### Computed distance to the site's neighbours and maximum gap near the Fermi level of point defects in crystals that contain tellurium

The values of distance to the site's neighbours and maximum gap near the Fermi level below were calculated, not measured. They cover 15 point defects in crystals that contain tellurium and were obtained with rev-vdW-DF2 in VASP 6.6.1.

| crystal | crystal structure | defect | mean distance to neighbours (Å) | max. gap near the Fermi level (eV) |
|---|---|---|---|---|
| Ge2Sb2Te5 | P-3m1 | As-doped, cell of 36 atoms | 2.77 | 0.26 |
| WTe2 | P6_3/mmc | 6.25% P | 2.41 | 0.32 |
| WMoTe3Se | P3m1 | Br-doped, cell of 24 atoms | 2.66 | 0.47 |
| WMoTe4 | P-6m2 | Sb-doped, +1% biaxial strain in the (0001) plane, cell of 24 atoms | 2.77 | 0.41 |
| MoTeSe | P-6m2 | 12.5% As | 2.56 | 0.34 |
| GeBi2Sb2Te7 | P3m1 | 16.7% Zr | 2.95 | 0.34 |
| Ge3SnTeSe3 | Pm | 8.33% P | 2.45 | 0.28 |
| Mo4Te5S3 | Pm | Se-doped, cell of 24 atoms | 2.54 | 0.54 |
| GeSb2Te2Se2 | R3m | S-doped, cell of 28 atoms | 2.96 | 0.42 |
| W2Te3S | P3m1 | Sb-doped, cell of 24 atoms | 2.75 | 0.22 |
| SnBi4Te7 | P-3m1 | 25% Pb | 3.22 | 0.23 |
| GeSb2Te4 | R3m | Au-doped, cell of 28 atoms | 2.81 | 0.23 |
| Al2TeSe | P3m1 | Sb-doped, cell of 32 atoms | 2.65 | 0.63 |
| BiSbTe2Se | Cm | Cd-doped, cell of 30 atoms | 3.04 | 0.47 |
| ScGe2SbTe5 | P3m1 | 5% Bi | 3.02 | 0.26 |

The largest distance to the site's neighbours belongs to SnBi4Te7 with 25% Pb. The smallest belongs to WTe2 with 6.25% P. The distance to the site's neighbours and the maximum gap near the Fermi level show no clear relation in this table. The 3 crystals that contain bismuth have a mean distance to the site's neighbours of 3.07 Å. The others average 2.70 Å. The distance to the site's neighbours hardly separates MoTeSe with 12.5% As (2.56 Å) from Se-doped Mo4Te5S3 (2.54 Å). The maximum gap near the Fermi level does, at 0.34 eV and 0.54 eV.